Listed here are mean nearest-neighbour distance, net spin moment per atom and formation energy for 8 crystals that contain iridium. The values were obtained from calculations with LDA in SIESTA 5.4.2. The mean atomic mass is not a calculated result. It follows directly from the chemical formula.

```
crystal     structure  mean nearest-neighbour distance (Å)  net moment per atom (μB)  formation energy (eV/atom)  mean atomic mass (u)
Co2Ir       CdI2 type                               2.4447                     0.926                        0.10                103.36
Co3IrSi4           Pm                               2.2672                     0.000                       −0.69                 60.17
NiIr3      Cu3Au type                               2.6444                     0.289                        0.11                158.84
NbVIr2O8         Pmmm                               1.9442                     0.053                       −2.08                 54.69
FeIr2Sn       Heusler                               2.6779                     0.886                        0.13                139.75
NbFeIr2O8        Imm2                               1.8915                     0.057                       −1.85                 55.10
CoNiCuIr         P3m1                               2.4415                     0.626                        0.11                 93.35
Mn6NiIr        P4/mmm                               2.4257                     0.000                       −0.06                 72.57
```

The mean nearest-neighbour distance ranges from 1.8915 Å for NbFeIr2O8 to 2.6779 Å for FeIr2Sn. Crystals with a larger mean nearest-neighbour distance mostly have a higher mean atomic mass as well. One exception is given by NbVIr2O8 and NbFeIr2O8, with values of mean nearest-neighbour distance of 1.9442 Å and 1.8915 Å and values of mean atomic mass of 54.69 u and 55.10 u. Here the crystal with the larger mean nearest-neighbour distance, NbVIr2O8, has the lower mean atomic mass.